For 8 crystals of two elements, the density of states near the Fermi level and formation energy were calculated at the PBEsol level using Quantum ESPRESSO. The results are collected in the following table. Note on the columns: the mean atomic mass is obtained from the formula, not from the calculations.

```json
[
  {"crystal": "BaRu2", "structure": "P6/mmm", "mean atomic mass (u)": 113.2, "DOS within 0.2 eV of the Fermi level (states/eV per atom)": 0.9, "formation energy (eV/atom)": 0.5195},
  {"crystal": "Ir3Mo7", "structure": "P3m1", "mean atomic mass (u)": 124.8, "DOS within 0.2 eV of the Fermi level (states/eV per atom)": 0.9, "formation energy (eV/atom)": 0.0442},
  {"crystal": "Ag2Mo5", "structure": "Fmmm", "mean atomic mass (u)": 99.4, "DOS within 0.2 eV of the Fermi level (states/eV per atom)": 0.7, "formation energy (eV/atom)": 0.2811},
  {"crystal": "InSb", "structure": "rock salt", "mean atomic mass (u)": 118.3, "DOS within 0.2 eV of the Fermi level (states/eV per atom)": 0.6, "formation energy (eV/atom)": 0.0068},
  {"crystal": "Al2Ir", "structure": "I4_1/amd", "mean atomic mass (u)": 82.1, "DOS within 0.2 eV of the Fermi level (states/eV per atom)": 0.4, "formation energy (eV/atom)": -0.5485},
  {"crystal": "Al4As3", "structure": "R-3m", "mean atomic mass (u)": 47.5, "DOS within 0.2 eV of the Fermi level (states/eV per atom)": 0.3, "formation energy (eV/atom)": -0.1646},
  {"crystal": "ZrAl3", "structure": "I4/mmm", "mean atomic mass (u)": 43.0, "DOS within 0.2 eV of the Fermi level (states/eV per atom)": 0.3, "formation energy (eV/atom)": -0.5118},
  {"crystal": "InAg2", "structure": "P6_3/mmc", "mean atomic mass (u)": 110.2, "DOS within 0.2 eV of the Fermi level (states/eV per atom)": 0.2, "formation energy (eV/atom)": -0.0340}
]
```

The mean density of states near the Fermi level is 0.3 states/eV per atom over the 3 crystals that contain aluminium and 0.7 states/eV per atom over the rest. The formation energy and the density of states near the Fermi level tend to rise together: where the formation energy is higher, the density of states near the Fermi level is usually higher too. An exception: InAg2 has a higher formation energy than Al2Ir (−0.0340 eV/atom and −0.5485 eV/atom), but the density of states near the Fermi level of InAg2, 0.2 states/eV per atom, is lower than that of Al2Ir, 0.4 states/eV per atom.